Calculations with WC in GPAW gave the band gap, ionisation energy and electron affinity shown below for 10 films that contain silicon. The geometries used here come from an earlier relaxation with r2SCAN.

\begin{tabular}{lrrrrr}
\hline
crystal & crystal structure & film & band gap (eV) & ionisation energy (eV) & electron affinity (eV) \\
\hline
HfSiC2(11-20) & P3m1 & 5.0 Å & 0.4 & 3.7 & 3.3 \\
Si4GeSn(010) & Imm2 & 6.0 Å, H-capped & 0.9 & 4.2 & 3.2 \\
SiGe(010) & Ama2 & 11.1 Å, H-capped & 1.1 & 4.7 & 3.6 \\
Al2SiGeO7(010) & Cm & 3.9 Å & 1.3 & 5.7 & 4.4 \\
CdSiTeC(11-20) & R3m & 3.9 Å & 1.4 & 5.3 & 3.9 \\
SnSiO4(010) & P2\_12\_12 & 7.4 Å & 1.6 & 6.8 & 5.3 \\
SiC(10-10) & wurtzite & 10.7 Å, H-capped & 2.6 & 4.9 & 2.3 \\
SiGeO4(100) & Cmmm & 12.3 Å & 2.8 & 8.0 & 5.2 \\
LiSi2N3(110) & Cmc2\_1 & 13.8 Å & 3.7 & 5.5 & 1.8 \\
SiO2(0001) & P3\_221 & 5.5 Å & 3.8 & 8.0 & 4.2 \\
\hline
\end{tabular}

SiO2(0001) has the largest band gap in the table, 3.8 eV, and HfSiC2(11-20) the smallest, 0.4 eV. Most crystals with a higher ionisation energy also show a larger band gap. The tendency does not hold for Al2SiGeO7(010) and SiC(10-10). Although Al2SiGeO7(010) has the higher ionisation energy, 5.7 eV against 4.9 eV, its band gap of 1.3 eV is smaller than the 2.6 eV of SiC(10-10). The comparison of SnSiO4(010) with LiSi2N3(110) gives another exception. The values of ionisation energy are 6.8 eV for SnSiO4(010) and 5.5 eV for LiSi2N3(110), and those of band gap are 1.6 eV and 3.7 eV. The ionisation energy of SnSiO4(010) is thus higher, while its band gap is smaller.